Here are 9 crystals of two elements with their effective hole mass and density. These values come from r2SCAN+rVV10 calculations run in the unnamed code. Only the mean atomic mass is not a result of the calculations, since it is just the formula weight divided by the number of atoms.

| crystal | mean atomic mass (u) | hole mass (mₑ) | density (g/cm³) |
|---|---|---|---|
| CO2 (Cmce) | 15 | 2.7 | 1.81 |
| V2O5 (Pmmn) | 26 | 2.4 | 3.50 |
| Nb2O5 (C2/m) | 38 | 1.9 | 4.53 |
| SnS2 (CdI2 type) | 61 | 0.9 | 4.38 |
| PtO2 (CdI2 type) | 76 | 2.3 | 11.10 |
| WS2 (P6_3/mmc) | 83 | 0.7 | 7.57 |
| Te2C (Pa-3) | 89 | 0.7 | 4.19 |
| InSe (P6_3/mmc) | 97 | 0.2 | 5.44 |
| MoTe2 (P6_3/mmc) | 117 | 1.3 | 7.57 |

On the whole, effective hole mass and mean atomic mass move in opposite directions here. Where the effective hole mass is larger, the mean atomic mass is usually lower. Compare MoTe2 with WS2. Although MoTe2 has the larger effective hole mass, 1.3 mₑ against 0.7 mₑ, its mean atomic mass of 117 u is higher than that of WS2, 83 u. The 4 crystals that contain oxygen have a mean effective hole mass of 2.3 mₑ, and the rest have a mean of 0.8 mₑ. In this set, CO2 has the largest effective hole mass, 2.7 mₑ, and InSe the smallest, 0.2 mₑ.